Below are calculated values for 14 crystals that contain silicon. The table gives the transverse speed of sound and Young's modulus, computed with MACE-MPA-0 in MACE 0.3.16.

\begin{tabular}{lrrr}
\hline
crystal & structure & transverse speed of sound (km/s) & Young's modulus (GPa) \\
\hline
SiC7 & P-43m & 7.8 & 494.8 \\
Sc2Si2O7 & C2/m & 4.7 & 186.1 \\
ZrCo6Si6 & P6/mmm & 4.0 & 270.7 \\
K2La2Si3O10 & I4/mmm & 3.9 & 182.8 \\
WSiGe & P3\_212 & 3.5 & 346.2 \\
Co3PtSi3Ge & Pm & 3.2 & 217.8 \\
TaSiC2 & R3m & 2.6 & 148.0 \\
ZrWSiC & R3m & 2.5 & 151.4 \\
CoNiPtSi6 & P3m1 & 2.5 & 107.1 \\
Mg6Si2SO & C2/m & 2.3 & 33.7 \\
SiGeSn2 & P-4m2 & 2.2 & 62.8 \\
ZrPt7Si8 & Pm & 2.1 & 139.1 \\
Ba2Si3 & Imm2 & 2.0 & 42.9 \\
Si3GeSn2 & F222 & 1.8 & 48.0 \\
\hline
\end{tabular}

The Young's modulus is highest for SiC7 (494.8 GPa) and lowest for Mg6Si2SO (33.7 GPa). The Young's modulus and the transverse speed of sound tend to rise together. A higher Young's modulus usually comes with a higher transverse speed of sound. Compare WSiGe with Sc2Si2O7. The Young's modulus is 346.2 GPa for WSiGe and 186.1 GPa for Sc2Si2O7. The transverse speed of sound is 3.5 km/s for WSiGe and 4.7 km/s for Sc2Si2O7, so it is lower for the crystal with the higher Young's modulus. Of the crystals in the table, 3 contain carbon. They average 264.7 GPa in Young's modulus. The remaining crystals average 148.8 GPa.